## Band gaps in crystals that contain tin, calculated values

The table lists the band gaps of 8 crystals that contain tin, calculated with HSE06 in VASP 6.6.1. Structural relaxation preceded these calculations and used r2SCAN+rVV10. No calculation is needed for the mean atomic mass, which the formula fixes.

| crystal | structure | band gap (eV) | mean atomic mass (u) |
|---|---|---|---|
| SnPbO2 | Pma2 | 2.2 | 89.48 |
| SnO | Pmn2_1 | 2.1 | 67.35 |
| SnS | Cmc2_1 | 1.4 | 75.38 |
| GeSnO2 | P4/nmm | 1.2 | 55.83 |
| SiSnC2 | P-6m2 | 1.2 | 42.70 |
| Sn8TeSe7 | Cm | 1.0 | 101.88 |
| SnS | zinc blende | 0.4 | 75.38 |
| Sn2CS2 | I4/mmm | 0.0 | 62.71 |

Sorting the table by band gap leaves the mean atomic mass without a clear pattern. For the 3 crystals that contain oxygen, the mean band gap comes to 1.8 eV. For the others it comes to 0.8 eV.